Band gap and volume per atom of crystals that contain zinc

LDA calculations in CP2K 2026.2 supply the band gap and volume per atom for the 11 crystals that contain zinc of this table. No calculation is needed for the mean atomic mass, which the formula fixes.

| crystal | structure | band gap (eV) | volume per atom (Å³) | mean atomic mass (u) |
|---|---|---|---|---|
| ZnSnTe2 | R-3m | 0.00 | 26.02 | 110 |
| Zn2CdBr4F2 | I4/mmm | 1.47 | 23.44 | 67 |
| Zn2HgSbP | P4mm | 0.00 | 22.25 | 97 |
| ZnAg2SnS4 | Pmn2_1 | 0.23 | 21.60 | 66 |
| Zn3SeS2 | I-4m2 | 1.68 | 19.70 | 57 |
| Mg3Zn2Se5 | I4/mmm | 0.00 | 19.29 | 60 |
| ZnSnS2 | P4/mmm | 0.00 | 19.26 | 62 |
| Ca2ZnN2 | I4/mmm | 0.54 | 15.24 | 35 |
| ZnIn2SnO6 | P-6m2 | 0.00 | 12.40 | 51 |
| TiZnO3 | Imma | 1.83 | 9.81 | 32 |
| MgZnO2 | P4/mmm | 1.55 | 9.40 | 30 |

Where the mean atomic mass is higher, the volume per atom is usually larger as well. ZnSnS2 has a higher mean atomic mass than Zn3SeS2 (62 u against 57 u). Its volume per atom, at 19.26 Å³, is nevertheless smaller than the 19.70 Å³ of Zn3SeS2. For the 3 crystals that contain oxygen, the mean volume per atom comes to 10.54 Å³. For the others it comes to 20.85 Å³.